The table lists minimum direct gap and effective hole mass for 8 crystals that contain silicon, calculated at the vdW-DF-C09 level with SIESTA. The geometries were relaxed with PBEsol prior to these calculations.

| crystal | structure | minimum direct gap (eV) | hole mass (mₑ) |
|---|---|---|---|
| Si4SnC5 | P3m1 | 2.39 | 0.6 |
| HfSiO4 | P-4m2 | 2.41 | 3.0 |
| Mg2SiSnN4 | I-4 | 2.58 | 1.1 |
| ZrSi5N8 | Pm | 2.68 | 1.2 |
| SiC | R3m | 2.91 | 0.6 |
| HfSi5N8 | Pm | 2.98 | 1.1 |
| Si2GeN4 | P2_1/m | 3.83 | 1.1 |
| Si5GeN8 | Pm | 4.16 | 1.0 |

No clear link between minimum direct gap and effective hole mass appears among these crystals. With minimum direct gaps of 2.39 eV and 2.41 eV, Si4SnC5 and HfSiO4 are almost alike in minimum direct gap, yet their effective hole masses differ clearly: 0.6 mₑ against 3.0 mₑ.